This table reports the maximum atomic spin moment and volume per atom of 7 crystals that contain chromium, calculated with PBE using VASP 6.6.1. No calculation is involved in the mean atomic mass, which follows from the composition given by the formula.

| crystal | structure | mean atomic mass (u) | max. spin moment of an atom (μB) | volume per atom (Å³) |
|---|---|---|---|---|
| Mg2CrTl5B2 | P4/mbm | 114.4 | 3.86 | 22.6 |
| CrInFeO4 | R3m | 41.0 | 3.71 | 12.2 |
| Lu5Cr6In11 | Amm2 | 111.4 | 3.21 | 22.5 |
| Cr2PI | Pmn2_1 | 65.5 | 3.08 | 19.9 |
| Ta5CrC6 | Cmmm | 85.7 | 2.08 | 11.0 |
| CrFeSi | P2_1/m | 45.3 | 1.83 | 11.8 |
| Cr3PtB2C | Cmcm | 55.0 | 0.90 | 9.6 |

There is a general tendency for the volume per atom to be larger where the maximum atomic spin moment is larger. One deviation concerns CrInFeO4 and Lu5Cr6In11, where the maximum atomic spin moment is larger for CrInFeO4 (3.71 μB, compared with 3.21 μB for Lu5Cr6In11) but the volume per atom of CrInFeO4 (12.2 Å³) is smaller than that of Lu5Cr6In11 (22.5 Å³).